We calculate band gap and electron affinity for 13 films with (010) faces with PBEsol, using GPAW, and list them below.

```
crystal,crystal structure,film,band gap (eV),electron affinity (eV)
ScOF(010),P2_1/c,5.1 Å,2.63,1.2
Ca2SnO4(010),Pbam,14.5 Å,2.73,2.4
AlBN2(010),Cm,6.7 Å,2.08,2.8
Pb5SeS4(010),Immm,5.9 Å,1.33,3.0
NaLiS2(010),C2/m,4.6 Å,1.80,3.4
Rb2CaHfSe4(010),C2/m,10.1 Å,0.30,3.7
Bi2Se3(010),Pnma,6.2 Å,1.05,3.9
InCuSeS(010),Cc,4.0 Å,1.40,4.0
GeSnTeSe(010),R3m,8.4 Å,0.56,4.1
Al2InSbAs2(010),Imm2,8.5 Å,0.52,4.2
RuAs2(010),Pnnm,12.3 Å,0.25,4.9
SiGe3Cl(010),–,"13 Å, H-capped, Cl at the surface",0.18,5.6
In2O3(010),Pbcn,5.5 Å,0.70,5.7
```

As a rule, where the electron affinity is larger, the band gap is smaller. Compare In2O3(010) with Rb2CaHfSe4(010): the electron affinity of In2O3(010) is larger at 5.7 eV (against 3.7 eV), but its band gap of 0.70 eV is larger than the 0.30 eV of Rb2CaHfSe4(010). The largest electron affinity belongs to In2O3(010) (5.7 eV), the smallest to ScOF(010) (1.2 eV).